The table below lists the mean nearest-neighbour distance and lattice parameter b of 7 crystals of space group P1 that contain nitrogen, calculated with MACE-MPA-0 in MACE. Calculations of this type do not establish that all of these crystals can be made, and some have never been more than a model.

```
crystal      mean nearest-neighbour distance (Å)  b (Å)
Al3Ga2InN6                                1.9290   5.58
Ti2SiGeN4O2                               1.7599   5.69
ZrHf2Si3N8                                1.8038   5.76
Sc2Al3InN6                                1.9508   5.77
AlGa6InN8                                 1.9509   6.21
ZrHfCN                                    2.2928   6.38
SiGeN2O                                   1.7144   7.37
```

At one end of the lattice parameter b range stands SiGeN2O with 7.37 Å. At the other end stands Al3Ga2InN6 with 5.58 Å. The lattice parameter b and the mean nearest-neighbour distance show no clear relation in this table.